**Computed formation energy and band gap of crystals of space group Cm**

For 10 crystals of space group Cm, the formation energy and band gap were computed at the PBEsol level with Quantum ESPRESSO 7.5. The values are given in the table.

```
crystal         formation energy (eV/atom)  band gap (eV)
InB4Sb5                              0.412           0.00
Ga2In2Sb3P                          -0.098           0.00
Al3In5Sb4As2P2                      -0.152           0.17
Cr5Te5S3                            -0.330           0.00
Al6GaInAs2P6                        -0.464           1.29
TaAsP                               -0.627           0.00
Sc2AlGaSe6                          -1.100           0.20
Mg6TeSe2S3                          -1.235           1.92
SrCaH4C2Cl2O6                       -1.760           3.55
YSc3Si6N8O6                         -2.106           2.47
```

A higher formation energy was, as a rule, accompanied by a smaller band gap. The tendency did not hold for Al3In5Sb4As2P2 compared with TaAsP: with a higher formation energy (-0.152 eV/atom against -0.627 eV/atom), Al3In5Sb4As2P2 had a larger band gap, 0.17 eV against 0.00 eV. Averaged over the 3 crystals that contain antimony, the band gap was 0.06 eV. The remaining crystals averaged 1.35 eV.

The band gaps obtained with PBEsol were likely smaller than those found by measurement, as is usual for this method.